# Point defects in crystals that contain tin: maximum shift of a host atom and outward shift of the neighbours

This brief covers 6 point defects in crystals that contain tin. Their maximum shift of a host atom and outward shift of the neighbours were calculated with SCAN, run in VASP 6.6.1.

\begin{tabular}{lrrrr}
\hline
crystal & crystal structure & defect & max. shift of a host atom (Å) & mean outward shift of neighbours (Å) \\
\hline
Mg2Sn & antifluorite & Sn-on-Mg antisite, cell of 24 atoms & 0.1 & 0.1 \\
Si3Ge5Sn2 & I-4m2 & Sn vacancy, cell of 29 atoms & 0.4 & -0.4 \\
Si2Ge5Sn & P3m1 & Sn vacancy, cell of 31 atoms & 0.6 & -0.5 \\
SnAs & rock salt & Sn-on-As antisite, cell of 32 atoms & 0.1 & 0.1 \\
PbSnS2 & Pmmm & Sn-on-Pb antisite (site 1 of 2), cell of 24 atoms & 0.0 & 0.0 \\
Si5Ge6Sn & Pm & Si vacancy (site 2 of 5), cell of 23 atoms & 0.5 & -0.2 \\
\hline
\end{tabular}

On the whole, the maximum shift of a host atom falls as the outward shift of the neighbours rises. For the Sn-on-Mg antisite in Mg2Sn and the Sn-on-Pb antisite in PbSnS2 the order is different: the Sn-on-Mg antisite in Mg2Sn has the larger outward shift of the neighbours (0.1 Å versus 0.0 Å), while its maximum shift of a host atom (0.1 Å) is larger than that of the Sn-on-Pb antisite in PbSnS2 (0.0 Å).

Values of maximum shift of a host atom range from 0.0 Å for the Sn-on-Pb antisite in PbSnS2 to 0.6 Å for the Sn vacancy in Si2Ge5Sn. Of the entries, 3 contain germanium. Their mean maximum shift of a host atom is 0.5 Å, compared with 0.1 Å for the others.